The table lists the maximum zone-centre phonon frequency without LO shift, minimum optical phonon frequency and mean nearest-neighbour distance of 6 crystals that contain selenium, calculated with CHGNet 0.3.0 in the chgnet package.

```
crystal      structure  max. phonon at Γ, no LO shift (cm⁻¹)  min. optical phonon at Γ (cm⁻¹)  mean nearest-neighbour distance (Å)
Cd2TeSe          P-4m2                                   127                            27.98                                2.745
Cd2TeSe            R3m                                   127                            13.95                                2.753
NaCuSe          P4/nmm                                   144                            40.49                                2.696
MgZn5Te3Se3       P3m1                                   249                            10.97                                2.540
CaSnSeO2          Amm2                                   555                          -172.74                                2.336
Bi2SeO2         I4/mmm                                   378                           -38.00                                2.537
```

In most cases, a crystal with a larger mean nearest-neighbour distance has a lower maximum zone-centre phonon frequency without LO shift. At the top of the range of mean nearest-neighbour distance is Cd2TeSe (R3m) with 2.753 Å. At the bottom is CaSnSeO2 with 2.336 Å.

Imaginary phonon frequencies appear in this table with a minus sign. Any such value indicates that the structure, as given, is not stable.